Calculated values of mean nearest-neighbour distance and shear modulus for crystals of space group P6_3mc

Calculations with PBEsol, carried out in VASP 6.6.1, gave the mean nearest-neighbour distance and shear modulus of 16 crystals of space group P6_3mc shown in the table.

```
crystal,mean nearest-neighbour distance (Å),shear modulus (GPa)
CaGe2,2.679,34.38
NaCdP,2.634,16.20
NaHgP,2.626,12.90
MgHgSe2,2.601,14.05
Ga4SbAs3,2.478,37.94
TaNiGe,2.459,93.01
BeAuSb,2.457,24.39
SiGe,2.394,57.24
Ga4SbP3,2.394,45.13
BeHgS2,2.195,28.99
MoN,2.134,234.82
Ga4SbN3,2.062,47.78
NbGaC2,2.023,58.28
TaAlC2,2.023,63.48
VInC2,1.945,46.16
VAlC2,1.901,61.55
```

On the whole, the shear modulus and the mean nearest-neighbour distance moved in opposite directions: crystals whose shear modulus was higher mostly had a smaller mean nearest-neighbour distance. For TaNiGe and VInC2, the relation was reversed: TaNiGe had the higher shear modulus (93.01 GPa, compared with 46.16 GPa), yet its mean nearest-neighbour distance (2.459 Å) was larger than that of VInC2 (1.945 Å).